The following table summarises the longitudinal speed of sound and lattice parameter a obtained so far for 10 crystals of space group I-4m2 that contain selenium. Every value comes from a calculation with PBE, run in VASP.

```
crystal,longitudinal speed of sound (km/s),a (Å)
Hg5Te3Se2,2.69,4.62
Zn2HgTe2Se,3.31,4.37
Cd3Se2S,3.66,4.32
Mg5Te2SeS2,4.55,4.32
ZnCd2Se3,3.70,4.26
Zn5Te3Se2,3.87,4.26
MnSe,3.78,4.14
Be2HgTe2Se,3.79,4.07
Zn5TeSe2S2,4.44,4.05
Be4CdSe5,5.09,3.76
```

Among these crystals, Be4CdSe5 has the highest longitudinal speed of sound, at 5.09 km/s, while Hg5Te3Se2 has the lowest, at 2.69 km/s. As the longitudinal speed of sound becomes higher, the lattice parameter a generally becomes smaller, though a few crystals may depart from this pattern. This tendency does not hold everywhere. Mg5Te2SeS2 has a higher longitudinal speed of sound than MnSe (4.55 km/s against 3.78 km/s), yet its lattice parameter a of 4.32 Å is larger than the 4.14 Å of MnSe. If we group together the 3 crystals that contain mercury, their mean longitudinal speed of sound comes to 3.26 km/s, while the other crystals average 4.16 km/s.